Calculated values: band gaps of crystals that contain sulfur

In the following table, 13 crystals that contain sulfur are compared by their band gaps, as calculated with PBEsol in PySCF. Structural relaxation preceded the calculations and was carried out with PBE. As a quantity determined by the formula, the mean atomic mass is not among the calculated results. In most cases, PBEsol gives band gaps smaller than the measured ones. Calculations of this kind do not show whether all of these crystals can be made, and some of them exist only on paper.

| crystal | mean atomic mass (u) | band gap (eV) |
|---|---|---|
| Hg3TeSeS (P3m1) | 140.1 | 0.000 |
| CdHgS2 (R3m) | 94.3 | 0.000 |
| FeBiAsS (P4/nmm) | 93.0 | 0.000 |
| Cd6TeSe2S3 (P3m1) | 88.0 | 0.000 |
| TlReS4 (I4_1/amd) | 86.5 | 0.741 |
| Cd2SeS (P3m1) | 84.0 | 0.521 |
| ZnHgS2 (P3m1) | 82.5 | 0.224 |
| Sn4Se3S5 (R3m) | 72.7 | 0.562 |
| CdS (zinc blende) | 72.2 | 0.875 |
| CdZnS2 (P3m1) | 60.5 | 1.121 |
| PdS2 (Pa-3) | 56.8 | 0.000 |
| Al2S3 (R-3c) | 30.0 | 2.376 |
| MgS (rock salt) | 28.2 | 2.538 |

Crystals with a higher mean atomic mass generally have a smaller band gap. The tendency does not hold for TlReS4 and PdS2: TlReS4 has the higher mean atomic mass of the two, 86.5 u against 56.8 u, but its band gap, 0.741 eV, is larger than that of PdS2, 0.000 eV. Averaged over the 3 crystals that contain mercury, the band gap is 0.075 eV. The remaining crystals give a mean of 0.873 eV.